## Table of density of states near the Fermi level, substitution energy and change in volume per atom for point defects in crystals that contain bismuth

The table below covers 6 point defects in crystals that contain bismuth. For each one it gives the density of states near the Fermi level, substitution energy and change in volume per atom as I computed them with PBE in VASP 6.6.1.

| crystal | crystal structure | defect | DOS within 0.4 eV of the Fermi level (states/eV per atom) | substitution energy (eV) | change in volume (%) |
|---|---|---|---|---|---|
| La2Bi | I4/mmm | Ta-doped, cell of 30 atoms | 1.15 | 3.991 | −2.8 |
| Pt3Bi2S2 | I2_13 | B-doped, cell of 28 atoms | 0.28 | 1.864 | −0.1 |
| Rb2Sc2Bi2S | I4/mmm | Sn-doped, cell of 35 atoms | 0.26 | 0.596 | 0.3 |
| InBi | P4/nmm | Zn-doped, cell of 32 atoms | 0.40 | 0.451 | −1.0 |
| PdBi | NiAs type | As-doped, cell of 32 atoms | 0.51 | 0.280 | −1.5 |
| CuAuSnBi | P3m1 | In-doped, cell of 36 atoms | 0.39 | −0.006 | −0.1 |

Ta-doped La2Bi has the highest density of states near the Fermi level in the table at 1.15 states/eV per atom, and Sn-doped Rb2Sc2Bi2S has the lowest density of states near the Fermi level at 0.26 states/eV per atom. In general, the change in volume per atom goes down as the density of states near the Fermi level goes up. Where the density of states near the Fermi level is higher, the change in volume per atom tends to be smaller. The defects are neutral, and their energies refer to atoms exchanged with the pure elements.